In this exercise we look at 12 crystals of space group Pm-3m. Their maximum zone-centre phonon frequency without LO shift, Debye temperature and elastic constant C12 were calculated with MACE-MPA-0, using MACE 0.3.16, and are listed in the table. Unlike the other columns, the mean atomic mass is not calculated but taken from the formula.

| crystal | max. phonon at Γ, no LO shift (cm⁻¹) | elastic Debye temperature (K) | mean atomic mass (u) | C12 (GPa) |
|---|---|---|---|---|
| Cd3PbTe4 | 94 | 170.3 | 131.9 | 23.66 |
| Ba4TeSe3 | 122 | 203.8 | 114.2 | 13.75 |
| YSc3N | 229 | 370.0 | 47.6 | 48.21 |
| Lu3MgO | 280 | 247.3 | 113.0 | 66.52 |
| Hf4O | 367 | 256.1 | 146.0 | 121.49 |
| Sc3TlN | 370 | 434.1 | 70.7 | 64.04 |
| Sc3InN | 378 | 505.6 | 52.7 | 61.73 |
| Sc3GaN | 431 | 583.6 | 43.7 | 65.11 |
| Sc4C3N | 503 | 643.6 | 28.7 | 91.37 |
| Ti3TaC4 | 599 | 819.8 | 46.6 | 124.51 |
| Hf3TaC4 | 613 | 591.8 | 95.6 | 147.03 |
| CeB6 | 1317 | 639.9 | 29.3 | 81.79 |

Looking at the maximum zone-centre phonon frequency without LO shift column, the highest value belongs to CeB6 (1317 cm⁻¹) and the lowest to Cd3PbTe4 (94 cm⁻¹). In most cases, a crystal with a higher Debye temperature also has a higher maximum zone-centre phonon frequency without LO shift. Compare Sc4C3N with Hf3TaC4. The Debye temperature of Sc4C3N is higher (643.6 K against 591.8 K), while its maximum zone-centre phonon frequency without LO shift is lower (503 cm⁻¹ against 613 cm⁻¹). For Sc3GaN 431 cm⁻¹, Sc3InN 378 cm⁻¹, Sc3TlN 370 cm⁻¹, where a single element moves down its group, the maximum zone-centre phonon frequency without LO shift falls every time.